**Band gap and maximum zone-centre phonon frequency without LO shift of crystals of space group P-3m1**

This memo covers 9 crystals of space group P-3m1. For each one the table gives the band gap and maximum zone-centre phonon frequency without LO shift, calculated with vdW-DF-cx in SIESTA 5.4.2.

| crystal | band gap (eV) | max. phonon at Γ, no LO shift (cm⁻¹) |
|---|---|---|
| YBr | 0.000 | 229 |
| K2PdC2 | 1.520 | 1813 |
| LiSbTe2 | 0.644 | 280 |
| AlIn2N3 | 0.975 | 604 |
| YI | 0.000 | 205 |
| AlIn2P3 | 0.000 | 260 |
| ScGaCu2O4 | 1.006 | 737 |
| GaInCu2O4 | 0.375 | 718 |
| AlIn2As3 | 0.000 | 214 |

Band gap and maximum zone-centre phonon frequency without LO shift broadly move together. Most crystals with a larger band gap also have a higher maximum zone-centre phonon frequency without LO shift. Not every crystal fits. Compared with GaInCu2O4, LiSbTe2 has a larger band gap (0.644 eV versus 0.375 eV) but a lower maximum zone-centre phonon frequency without LO shift (280 cm⁻¹ versus 718 cm⁻¹). I see a steady decrease of the maximum zone-centre phonon frequency without LO shift in AlIn2N3 604 cm⁻¹, AlIn2P3 260 cm⁻¹, AlIn2As3 214 cm⁻¹, where one element moves down its group from one crystal to the next.